The following table holds density of states near the Fermi level, work function and surface energy of 11 films with (001) faces, as computed with PBE in VASP.

| crystal | crystal structure | film | DOS within 0.2 eV of the Fermi level (states/eV per atom) | work function (eV) | surface energy (J/m²) |
|---|---|---|---|---|---|
| Ti2NbN3(001) | I4/mmm | 6.5 Å | 0.4 | 3.1 | 1.32 |
| Mg2Cd(001) | Cmcm | 10.1 Å | 0.4 | 3.8 | 0.54 |
| Al2Ga(001) | C2/m | 18.8 Å | 0.5 | 4.1 | 0.68 |
| Mg(001) | fcc | 11.3 Å | 0.5 | 3.5 | 0.70 |
| LiO2(001) | Pnnm | 3.9 Å | 0.6 | 4.2 | 0.29 |
| NbPdSi(001) | Pnma | 15.0 Å | 0.7 | 4.2 | 2.19 |
| Nb5Sb4(001) | I4/m | 3.6 Å | 0.9 | 4.2 | 1.43 |
| Pt2Mo(001) | Immm | 8.4 Å | 0.9 | 5.4 | 2.22 |
| Co(001) | fcc | 8.8 Å | 1.2 | 4.6 | 2.49 |
| Tc(001) | fcc | 9.7 Å | 1.2 | 4.5 | 2.95 |
| Pt(001) | fcc | 21.8 Å | 1.9 | 5.6 | 1.86 |

We see a general tendency for a higher surface energy to go with a higher density of states near the Fermi level. Compare Ti2NbN3(001) with LiO2(001): the surface energy of Ti2NbN3(001) is higher (1.32 J/m² against 0.29 J/m²), and still its density of states near the Fermi level is lower, at 0.4 states/eV per atom against 0.6 states/eV per atom.